Crystals that contain platinum: Debye temperature and mean nearest-neighbour distance

The table lists the Debye temperature and mean nearest-neighbour distance of 15 crystals that contain platinum, calculated with PBEsol in the unnamed code.

```
crystal	elastic Debye temperature (K)	mean nearest-neighbour distance (Å)
Cs2PtClF5 (I4mm)	141	2.27
CuPt8 (I4/mmm)	280	2.70
Al2PtIr (P4/mmm)	366	2.62
Pt7Sb (Fm-3m)	199	2.81
SrGa3Pt (I4mm)	243	2.65
AlCuPt (P3m1)	318	2.54
YPtBi (half-Heusler)	232	2.88
PtSn2 (fluorite)	190	2.80
PtRu5 (R32)	499	2.65
LuPt4P2 (P4_2/mnm)	241	2.41
TaAgPt3 (Cm)	300	2.74
Pt5Rh (P4/mmm)	281	2.73
NiPtSi2 (Pmn2_1)	406	2.34
NiPtSiGe (Pmn2_1)	361	2.37
PdPtI4 (Pc)	123	2.60
```

Of these, PtRu5 has the highest Debye temperature (499 K) and PdPtI4 the lowest Debye temperature (123 K). Across this table, Debye temperature and mean nearest-neighbour distance vary without a clear connection.